## Calculated Fermi velocity and density of states near the Fermi level for crystals that contain oxygen

The table below lists Fermi velocity and density of states near the Fermi level for 11 crystals that contain oxygen, calculated with PBE in FLEUR. Structural relaxation had been carried out earlier with PBEsol, not with the method of these calculations. Unlike the other columns, the mean atomic mass was not calculated but derived from the formula.

| crystal | mean Fermi velocity (×10⁵ m/s) | mean atomic mass (u) | DOS within 0.2 eV of the Fermi level (states/eV per atom) |
|---|---|---|---|
| Fe2SeO (R-3m) | 2.346 | 51.7 | 0.867 |
| TlCuO2 (R-3m) | 2.454 | 75.0 | 0.559 |
| AgAuO2 (P-3m1) | 2.628 | 84.2 | 0.600 |
| CaCoO2 (P4/mmm) | 2.682 | 32.8 | 0.747 |
| Fe2GeO (Cmmm) | 2.730 | 50.1 | 0.692 |
| MgCuO2 (P-6m2) | 2.943 | 30.0 | 0.452 |
| FeO (rock salt) | 3.181 | 35.9 | 0.637 |
| CuAuO2 (R-3m) | 3.346 | 73.1 | 0.477 |
| AuBiSeO (R3m) | 3.525 | 125.2 | 0.159 |
| CaFeO2 (P4/mmm) | 3.766 | 32.0 | 0.457 |
| NaMoO2 (R-3m) | 6.321 | 37.7 | 0.263 |

- The data indicate that a lower density of states near the Fermi level is usually found alongside a higher Fermi velocity.
- Compared with TlCuO2, Fe2GeO has a higher Fermi velocity, 2.730 ×10⁵ m/s against 2.454 ×10⁵ m/s. Its density of states near the Fermi level, however, is higher: 0.692 states/eV per atom against 0.559 states/eV per atom.
- CuAuO2 and MgCuO2 form a further pair that does not follow the tendency. For CuAuO2 the Fermi velocity is 3.346 ×10⁵ m/s and for MgCuO2 it is 2.943 ×10⁵ m/s, so the Fermi velocity of CuAuO2 is higher. The density of states near the Fermi level of CuAuO2, 0.477 states/eV per atom, is still higher than that of MgCuO2, 0.452 states/eV per atom.
- The Fermi velocity ranges from 2.346 ×10⁵ m/s for Fe2SeO to 6.321 ×10⁵ m/s for NaMoO2.